# Data set on crystals of four elements: elastic constant C44 and Young's modulus

For 13 crystals of four elements, the elastic constant C44 and Young's modulus were computed with PET-OMat-S+D3(BJ) using UPET 0.3.1, and the results are collected in the following table.

| crystal | structure | C44 (GPa) | Young's modulus (GPa) |
|---|---|---|---|
| YSc3InN5 | I4mm | 127 | 312.62 |
| ScInCu2O4 | R-3m | 16 | 106.16 |
| Al2InAs2P | I-4m2 | 45 | 89.16 |
| Al2GaSb2P | P3m1 | 27 | 80.32 |
| Al2InSbAs2 | I-4m2 | 40 | 76.98 |
| YScB2S6 | R-3 | 30 | 74.64 |
| SrLiTiH6 | F-43m | 22 | 56.17 |
| LuTlPI | R3m | 17 | 50.79 |
| TiSn3SeS7 | P3m1 | 7 | 50.75 |
| MgCd4TeS4 | I-4m2 | 19 | 39.33 |
| Cs2NaAlCl6 | Fm-3m | 14 | 35.84 |
| Cs2NaInCl6 | Fm-3m | 12 | 32.79 |
| LuCuBiI | P3m1 | 3 | 5.60 |

The Young's moduli roughly follow the elastic constants C44, with the higher Young's moduli found mostly among the crystals of higher elastic constant C44. This does not hold for YScB2S6 compared with ScInCu2O4. With a higher elastic constant C44, 30 GPa versus 16 GPa, YScB2S6 nonetheless has a lower Young's modulus, 74.64 GPa versus 106.16 GPa. Of the crystals listed, YSc3InN5 has the highest elastic constant C44, 127 GPa, and LuCuBiI has the lowest elastic constant C44, 3 GPa.